The table holds calculated minimum optical phonon frequency, bulk modulus and mean nearest-neighbour distance. It covers 9 crystals of space group Cm. The method is PET-MAD-S 1.6, and the program is UPET 0.3.1. Unlike the other columns, the mean atomic mass needs no calculation. It is fixed by the formula.

| crystal | min. optical phonon at Γ (cm⁻¹) | bulk modulus (GPa) | mean nearest-neighbour distance (Å) | mean atomic mass (u) |
|---|---|---|---|---|
| Si7C5 | 120 | 159.42 | 1.8669 | 21.4 |
| Ga5BP6 | 91 | 88.52 | 2.1946 | 45.4 |
| Ga3AsPN | 78 | 95.31 | 2.1193 | 54.8 |
| Zr6HfCN6 | 125 | 207.92 | 2.2758 | 58.7 |
| Zr2HfNb2N5 | 114 | 220.25 | 2.2068 | 61.7 |
| TiTaCN | 101 | 253.79 | 2.1482 | 63.7 |
| TaNb2C3 | 123 | 230.02 | 2.2569 | 67.1 |
| Ga7Sb3P4 | 56 | 62.61 | 2.4214 | 69.8 |
| GaIn5Sb6 | 37 | 43.59 | 2.7573 | 114.5 |

A higher minimum optical phonon frequency tends to go with a higher bulk modulus. Zr6HfCN6 and TiTaCN run against this tendency. The minimum optical phonon frequency of Zr6HfCN6 is higher, at 125 cm⁻¹ against 101 cm⁻¹. Yet its bulk modulus is lower, at 207.92 GPa against 253.79 GPa. For the 4 crystals that contain gallium, the bulk modulus averages 72.51 GPa. For all others it averages 214.28 GPa.